Results for films that contain phosphorus: band gap, ionisation energy and electron affinity

This report covers 7 films that contain phosphorus. For each of them I calculated the band gap, ionisation energy and electron affinity with HSE06@PBE in GPAW 26.7.0, and the table gives the values. The starting point was a set of structures relaxed earlier with r2SCAN.

| crystal | crystal structure | film | band gap (eV) | ionisation energy (eV) | electron affinity (eV) |
|---|---|---|---|---|---|
| AlGa2InP4(010) | Cm | 9.8 Å | 2.3 | 5.86 | 3.6 |
| AlGa2P3(100) | C2 | 5.8 Å | 1.2 | 5.94 | 4.7 |
| ZnSiP2(110) | I-42d | 3.8 Å | 2.3 | 6.34 | 4.0 |
| AlGa3As2P2(010) | Cm | 5.9 Å | 1.0 | 5.72 | 4.7 |
| AlP(10-10) | wurtzite | 6.7 Å | 2.7 | 6.23 | 3.6 |
| AlPO4(110) | C222_1 | 5.1 Å | 7.7 | 9.77 | 2.1 |
| GaInP2(11-20) | P3m1 | 6.0 Å | 1.8 | 5.95 | 4.2 |

I see a general tendency for a larger band gap to go with a smaller electron affinity. The mean band gap differs between the two groups, at 1.6 eV for the 4 crystals that contain gallium and 4.2 eV for all others. The band gap ranges from 1.0 eV for AlGa3As2P2(010) to 7.7 eV for AlPO4(110).